# A comparison of maximum atomic spin moment and band gap on the k-point mesh in crystals of space group P-3m1 that contain oxygen

Calculations with r2SCAN in VASP provided the maximum atomic spin moment and band gap on the k-point mesh of 8 crystals of space group P-3m1 that contain oxygen, which are presented in the following table. Prior to these calculations, all structures were relaxed with PBE+U. Gaps under 0.1 eV are given as zero. It should be added that the mean atomic mass follows from the formula alone and is not an outcome of the calculations. These calculations do not indicate whether each crystal can be produced. Some of the crystals considered exist only on paper.

\begin{tabular}{lrrr}
\hline
crystal & max. spin moment of an atom (μB) & mean atomic mass (u) & gap on the k-point mesh (eV) \\
\hline
CrTlMo2O8 & 2.80 & 48 & 2.57 \\
Sr3V2NiO9 & 1.66 & 38 & 1.42 \\
Ba2FeRuO6 & 4.04 & 53 & 0.99 \\
Ba3Sr2Mn5O15 & 2.79 & 44 & 0.91 \\
Na3V3O8 & 1.69 & 25 & 0.73 \\
V2InMo4O17 & 0.68 & 36 & 0.00 \\
Sr5Cr3Fe2O14 & 3.95 & 39 & 0.00 \\
Ca5V4NiO15 & 1.54 & 28 & 0.00 \\
\hline
\end{tabular}

The maximum atomic spin moment ranges from 0.68 μB for V2InMo4O17 to 4.04 μB for Ba2FeRuO6. A positive relation between maximum atomic spin moment and mean atomic mass is apparent. Crystals whose maximum atomic spin moment is larger generally have a higher mean atomic mass, though not in every case. An exception is Na3V3O8. Its maximum atomic spin moment (1.69 μB) is larger than that of V2InMo4O17 (0.68 μB), yet its mean atomic mass, 25 u, is lower than the 36 u of V2InMo4O17.